## Results for crystals that contain magnesium: band gap and effective hole mass

I computed the band gap and effective hole mass for 14 crystals that contain magnesium with LAK, using VASP 6.6.1, and collect the results in the following table. I did not relax the structures again, as this had been done beforehand with r2SCAN. The column of mean atomic mass needs no calculation, since the formula determines it.

```
crystal            band gap (eV)  mean atomic mass (u)  hole mass (mₑ)
CaMgHN (C2)                  2.8                  19.8             1.2
MgSO4 (Cmcm)                 6.7                  20.1             2.1
ScAlMgO4 (R3m)               5.2                  22.9             2.1
Mg7SeS6 (Imm2)               4.0                  31.5             0.9
MgSc2SnO6 (Imm2)             2.3                  32.9             1.3
Na2Mg2SbP (Cm)               1.1                  41.2             0.4
MgCd2S3 (Imm2)               2.6                  57.6             0.6
Mg3Te2S (C2/m)               0.9                  60.0             0.4
Mg6Te4SeS (Cm)               1.0                  63.9             0.4
Mg5Te4S (R3m)                2.7                  66.4             0.6
MgCd4HgS6 (Cm)               1.8                  72.2             0.5
MgCd4HgSe4S2 (Cm)            1.4                  87.9             0.4
MgCd7Se8 (P3m1)              1.6                  90.2             0.4
Mg4HgTe5 (I-4)               2.3                  93.6             0.4
```

Among these crystals, the band gap of MgSO4 is largest, at 6.7 eV, while that of Mg3Te2S is smallest, at 0.9 eV. In most cases, the crystal with the larger effective hole mass also has the larger band gap.

Not every pair follows this. For MgSc2SnO6 the effective hole mass is 1.3 mₑ and for Mg5Te4S it is 0.6 mₑ, so MgSc2SnO6 has the larger effective hole mass, yet the band gap of MgSc2SnO6, 2.3 eV, is smaller than that of Mg5Te4S, 2.7 eV. Of the crystals in the table, 3 contain oxygen. Their mean band gap is 4.7 eV, against 2.0 eV for the remaining ones.